Calculated maximum atomic spin moment and formation energy of crystals that contain zinc

All values in the table were calculated with PBE+U in VASP 6.6.1 and give the maximum atomic spin moment and formation energy of 9 crystals that contain zinc.

```
crystal	max. spin moment of an atom (μB)	formation energy (eV/atom)
Zn2NiMoO6 (R3)	1.79	-1.721
ZnCo4O7 (C2/c)	2.93	-1.290
K3ZnNi2F9 (P6_3/mmc)	1.83	-2.712
Eu5Zn2Re3 (I2_13)	6.68	0.701
ZnTlCoF6 (P-31c)	2.80	-2.241
Gd2Zn2SiO7 (P-42_1m)	6.84	-3.012
V3Zn2CrO8 (R3m)	2.94	-2.339
V3Zn2O8 (P31c)	1.03	-2.249
Zn7NiPb2O10 (P3m1)	1.69	-1.510
```

The maximum atomic spin moment and the formation energy show no clear relation in this table. Of all entries, Gd2Zn2SiO7 has the largest maximum atomic spin moment and V3Zn2O8 the smallest maximum atomic spin moment, with 6.84 μB and 1.03 μB.